### Computed substitution energy, distance to the site's neighbours and change in volume per atom of selected nickel-doped crystals

Listed here are 10 nickel-doped crystals together with their substitution energy, distance to the site's neighbours and change in volume per atom. The values come from PBE calculations run in the unnamed plane-wave code.

| crystal | crystal structure | defect | substitution energy (eV) | mean distance to neighbours (Å) | change in volume (%) |
|---|---|---|---|---|---|
| BaSrSi4 | P-3m1 | Ni-doped, cell of 24 atoms | -0.882 | 2.2073 | -2.02 |
| Pd2Pt | P-3m1 | Ni-doped, cell of 24 atoms | 0.155 | 2.7539 | -0.88 |
| PtSi | Pnma | Ni-doped, cell of 32 atoms | 0.335 | 2.6185 | -1.22 |
| PtIrMo6 | Pm-3 | Ni-doped, cell of 32 atoms | 0.449 | 2.7315 | -0.88 |
| Pt3IrSi4 | Pm | Ni-doped, cell of 32 atoms | 0.520 | 2.6059 | -0.77 |
| Mn2AlB2 | Cmmm | Ni-doped, cell of 25 atoms | 0.663 | 2.1490 | 0.34 |
| Al2Ir | P4/mmm | Ni-doped, cell of 24 atoms | 0.821 | 2.5712 | -1.07 |
| Zn5CdO6 | P3m1 | Ni-doped, cell of 36 atoms | 2.215 | 1.9532 | -0.28 |
| LuRu2Si2 | I4/mmm | Ni-doped, cell of 25 atoms | 2.360 | 2.4309 | -0.49 |
| Li2ZrTeO6 | R3 | Ni-doped, cell of 40 atoms | 3.786 | 2.0578 | 1.56 |

- The highest substitution energy in the table belongs to Ni-doped Li2ZrTeO6, at 3.786 eV, and the lowest to Ni-doped BaSrSi4, at -0.882 eV.
- As a rule, the change in volume per atom is larger where the substitution energy is higher, though the trend is not strict.
- One exception is Ni-doped Al2Ir. Its substitution energy of 0.821 eV is higher than the 0.520 eV of Ni-doped Pt3IrSi4, but its change in volume per atom, -1.07 %, is smaller than that of Ni-doped Pt3IrSi4, -0.77 %.

The defects here carry no charge, and the energies assume exchange of atoms with the pure elements.